Summary of Debye temperature, band gap and Poisson's ratio in crystals of space group Pm that contain oxygen

PBEsol calculations in the unnamed code give the Debye temperature, band gap and Poisson's ratio shown below for 10 crystals of space group Pm that contain oxygen.

```
crystal     elastic Debye temperature (K)  band gap (eV)  Poisson's ratio
Al2Cu2SO3                           429.4          0.000            0.368
La3YO6                              326.4          3.746            0.361
LaLu2YO6                            327.0          3.534            0.359
Y2Au2SO3                            221.3          1.975            0.336
TaSbO5                              447.6          1.331            0.333
Gd3YSc4O12                          528.9          3.352            0.291
MgZnBi4O12                          351.5          0.167            0.273
Bi4IBr3O4                           184.4          2.193            0.269
WMoSn2O10                           198.9          1.186            0.267
Mg4ZnCdO6                           639.8          2.420            0.263
```

With 3.746 eV, La3YO6 tops the table in band gap. At the bottom is Al2Cu2SO3, with 0.000 eV. Here the band gap and the Poisson's ratio are not clearly related. For the 4 entries that contain yttrium, the mean band gap comes to 3.152 eV, compared with 1.216 eV for the rest.